### Calculated mean nearest-neighbour distance and surface energy for a set of films that contain aluminium

The following table presents the mean nearest-neighbour distance and surface energy of 10 films that contain aluminium, as calculated with MACE-MPA-0 using MACE.

```
crystal,crystal structure,film,mean nearest-neighbour distance (Å),surface energy (J/m²)
Al2O3(11-20),R-3c,7.2 Å,1.83,1.81
Al5Co2(100),C2/m,4.2 Å,2.56,1.57
InAlN2(11-20),R3m,8.3 Å,1.92,1.33
LuAlNiRe(110),F-43m,4.4 Å,2.55,1.04
Zn2Al7(10-10),P-31m,4.2 Å,2.83,0.84
MnAlAu2(110),Heusler,4.5 Å,2.74,0.84
MgAl(10-10),R-3m,6.1 Å,2.84,0.73
Al2Cd(100),Immm,10.1 Å,2.77,0.59
KEuAl2Au2(010),Cm,7.3 Å,2.81,0.47
AlGaInSb3(11-20),P3m1,6.7 Å,2.69,0.42
```

The highest surface energy in the table belongs to Al2O3(11-20), with 1.81 J/m². The lowest surface energy is that of AlGaInSb3(11-20), with 0.42 J/m². In general, the mean nearest-neighbour distance tends to be smaller where the surface energy is higher. Zn2Al7(10-10) and AlGaInSb3(11-20) do not follow the tendency. The surface energy is 0.84 J/m² for Zn2Al7(10-10) and 0.42 J/m² for AlGaInSb3(11-20), so higher for Zn2Al7(10-10), while the mean nearest-neighbour distance of Zn2Al7(10-10) (2.83 Å) is larger than that of AlGaInSb3(11-20) (2.69 Å). In the comparison of MgAl(10-10) with KEuAl2Au2(010), the expected relation is again not observed: MgAl(10-10) shows the higher surface energy (0.73 J/m² versus 0.47 J/m²), and yet its mean nearest-neighbour distance of 2.84 Å is larger than the value of 2.81 Å for KEuAl2Au2(010).